### Results for crystals of space group R-3c: minimum direct gaps

Calculations with HSE06@PBE, carried out in GPAW, provided the minimum direct gaps of the 7 crystals of space group R-3c given in the table. The structures used here were obtained from a previous relaxation with r2SCAN+rVV10. The mean atomic mass depends only on the chemical formula and is therefore not a result of the calculations.

\begin{tabular}{lrr}
\hline
crystal & mean atomic mass (u) & minimum direct gap (eV) \\
\hline
B2Te3 & 80.88 & 0.970 \\
B2O3 & 13.92 & 6.901 \\
B2S3 & 23.56 & 2.182 \\
IrTe6Br3 & 119.75 & 1.756 \\
IrTe6I3 & 133.85 & 1.289 \\
B2Se3 & 51.71 & 1.781 \\
IrTe6Cl3 & 106.42 & 1.915 \\
\hline
\end{tabular}

Where the minimum direct gap is larger, the mean atomic mass is mostly lower. One deviation from the trend is found when IrTe6Br3 is compared with B2Te3: with a larger minimum direct gap (1.756 eV against 0.970 eV), IrTe6Br3 nevertheless has a mean atomic mass that is higher (119.75 u against 80.88 u).